Crystals that contain molybdenum: formation energies

With VASP, the formation energies were computed at the rev-vdW-DF2 level for 11 crystals that contain molybdenum, which are collected in the following table. The column for the mean atomic mass is derived from the chemical formula of each crystal.

```
crystal      structure  formation energy (eV/atom)  mean atomic mass (u)
WMoTe4              Cc                      -0.151                   132
MoSe2             Pa-3                      -0.152                    85
PtMo2Te4Se2       P3m1                      -0.186                   117
CrMoSnSe6         P3m1                      -0.331                    82
MoSnSe2S2         P3m1                      -0.408                    73
MoTeSe           P-6m2                      -0.442                   101
MoTeSe            Pmmn                      -0.457                   101
NbW2MoS8          P3m1                      -1.036                    68
CdMoSeO6       P-42_1m                      -1.510                    43
MoO2             P-3m1                      -1.764                    43
MoSiAs2O8           Pm                      -1.803                    33
```

At the upper end of the range of formation energy lies WMoTe4 with -0.151 eV/atom. At the lower end lies MoSiAs2O8 with -1.803 eV/atom. For most crystals in the table, a higher formation energy is accompanied by a higher mean atomic mass. Against this tendency, the mean atomic mass of CrMoSnSe6 (82 u) is lower than that of MoTeSe (Pmmn) (101 u), even though the formation energy of CrMoSnSe6 (-0.331 eV/atom) is higher than that of MoTeSe (Pmmn) (-0.457 eV/atom). WMoTe4 and MoSe2 have nearly the same formation energy (-0.151 eV/atom and -0.152 eV/atom), but clearly different values of the mean atomic mass (132 u and 85 u).